We report here the distance to the site's neighbours and change in volume per atom of 12 point defects in crystals that contain arsenic, each calculated with r2SCAN in GPAW.

\begin{tabular}{lrrrr}
\hline
crystal & crystal structure & defect & mean distance to neighbours (Å) & change in volume (\%) \\
\hline
GaB2As3 & P3m1 & C-doped, cell of 24 atoms & 2.1496 & -0.2 \\
BAs & zinc blende & 12.5\% Te & 2.2163 & 3.8 \\
Al5GaAs6 & P3m1 & 5\% Si & 2.4183 & -0.4 \\
Al4AsP3 & R3m & Ge-doped, cell of 32 atoms & 2.4641 & 1.1 \\
In2B2AsP3 & Pm & 25\% Cd & 2.4752 & -2.1 \\
Ga3AlAs4 & Cm & 25\% Se & 2.5360 & 2.9 \\
GaInAs2 & Cm & 16.7\% S & 2.5371 & 0.5 \\
Al2GaAs2P & Pm & Se-doped, cell of 24 atoms & 2.5544 & 1.3 \\
Ga3SbAs2 & P3m1 & Se-doped, cell of 36 atoms & 2.5704 & -0.2 \\
AlGaSbAs & Pm & 12.5\% Ge & 2.5985 & 0.6 \\
Ga5SbAs4 & R3m & Pb-doped, cell of 30 atoms & 2.7413 & 3.3 \\
BaAgAs & P6\_3/mmc & Se-doped, cell of 24 atoms & 2.8293 & 0.6 \\
\hline
\end{tabular}

Of all entries, Se-doped BaAgAs has the largest distance to the site's neighbours (2.8293 Å) and C-doped GaB2As3 the smallest (2.1496 Å). No clear relation between change in volume per atom and distance to the site's neighbours is apparent in this table. A mean distance to the site's neighbours of 2.2804 Å is found for the 3 crystals that contain boron, and one of 2.5833 Å for all others.